The table below lists the surface energy and mean nearest-neighbour distance of 15 films with (110) faces that contain boron, calculated with PET-MAD-S 1.6 in UPET 0.3.1.

| crystal | crystal structure | film | surface energy (J/m²) | mean nearest-neighbour distance (Å) |
|---|---|---|---|---|
| CuBSe2(110) | I-42d | 3.7 Å | 0.237 | 2.056 |
| BSi2As(110) | I-42d | 3.6 Å | 1.244 | 1.995 |
| AlRe2B2(110) | Cmmm | 11.7 Å | 2.888 | 2.083 |
| CaB6(110) | Pm-3m | 8.8 Å | 3.436 | 1.837 |
| TaBO4(110) | I4_1/amd | 13.2 Å | 1.874 | 1.567 |
| BN(110) | zinc blende | 6.4 Å | 2.929 | 1.505 |
| CuBS2(110) | I-42d | 5.3 Å | 0.392 | 1.946 |
| LaB6(110) | Pm-3m | 11.8 Å | 2.721 | 1.868 |
| VB(110) | rock salt | 9.1 Å | 3.978 | 2.103 |
| LaB5C(110) | P4mm | 14.7 Å | 2.056 | 1.819 |
| GaB2As3(110) | Cmc2_1 | 16.1 Å | 0.926 | 2.124 |
| BP(110) | zinc blende | 9.6 Å | 2.137 | 1.930 |
| AlBAs2(110) | C2/m | 3.5 Å | 0.777 | 1.992 |
| MoB(110) | I4_1/amd | 5.5 Å | 2.844 | 2.049 |
| ScTaB2(110) | Pmn2_1 | 8.4 Å | 3.000 | 2.069 |

No clear relation between mean nearest-neighbour distance and surface energy can be seen in this table. With a mean nearest-neighbour distance of 2.056 Å, CuBSe2(110) is nearly matched by MoB(110) (2.049 Å) in this respect, yet the surface energy differs markedly, being 0.237 J/m² for CuBSe2(110) and 2.844 J/m² for MoB(110). The 3 crystals that contain arsenic have a mean surface energy of 0.982 J/m², compared with 2.374 J/m² for the remaining ones. The surface energy ranges from 0.237 J/m² for CuBSe2(110) to 3.978 J/m² for VB(110).